Substitution energy, distance to the site's neighbours and maximum gap near the Fermi level across aluminium-doped crystals that contain sulfur

I ran PBEsol calculations in VASP 6.6.1 for 12 aluminium-doped crystals that contain sulfur. The table gives their substitution energy, distance to the site's neighbours and maximum gap near the Fermi level.

```
crystal,crystal structure,defect,substitution energy (eV),mean distance to neighbours (Å),max. gap near the Fermi level (eV)
ZnS,P6_3mc,"Al-doped, cell of 36 atoms",1.144,2.29,1.91
Zn3SeS2,R3,"Al-doped, cell of 24 atoms",1.106,2.31,1.63
ZnGa2S4,I-4,"Al-doped, cell of 35 atoms",0.919,2.28,2.27
ZnCdSeS,P3m1,"Al-doped, cell of 36 atoms",0.407,2.36,0.29
Mg3ZnS4,P-6m2,"Al-doped, cell of 32 atoms",0.263,2.44,1.61
MgZn2CdS4,P3m1,"Al-doped, cell of 32 atoms",0.167,2.29,1.92
CdZnS2,P-4m2,"Al-doped, cell of 32 atoms",0.118,2.30,1.42
Cd5HgS6,Pm,"Al-doped, cell of 24 atoms",-0.377,2.30,0.72
Li2GePbS4,I-42m,"Al-doped, cell of 32 atoms",-0.466,2.24,2.11
SnS2,I-42d,"Al-doped, cell of 30 atoms",-0.488,2.26,1.68
HfSnS4,Imma,"Al-doped, cell of 24 atoms",-0.860,2.45,0.25
In2S3,P6_1,"Al-doped, cell of 30 atoms",-1.124,2.40,1.72
```

Al-doped HfSnS4 has the largest distance to the site's neighbours in the table, at 2.45 Å. Al-doped Li2GePbS4 has the smallest, at 2.24 Å. Crystals with a larger maximum gap near the Fermi level mostly have a smaller distance to the site's neighbours. It is a tendency, not a strict rule.

Compare Al-doped In2S3 with Al-doped CdZnS2. Al-doped In2S3 has the larger maximum gap near the Fermi level of the two, 1.72 eV against 1.42 eV. Its distance to the site's neighbours is still larger, 2.40 Å against 2.30 Å. Al-doped MgZn2CdS4 and Al-doped SnS2 also go against the tendency. With 1.92 eV against 1.68 eV, Al-doped MgZn2CdS4 has the larger maximum gap near the Fermi level. Its distance to the site's neighbours of 2.29 Å is still larger than the 2.26 Å of Al-doped SnS2. The defects carry no charge. Their energies count atoms as exchanged with the pure elements.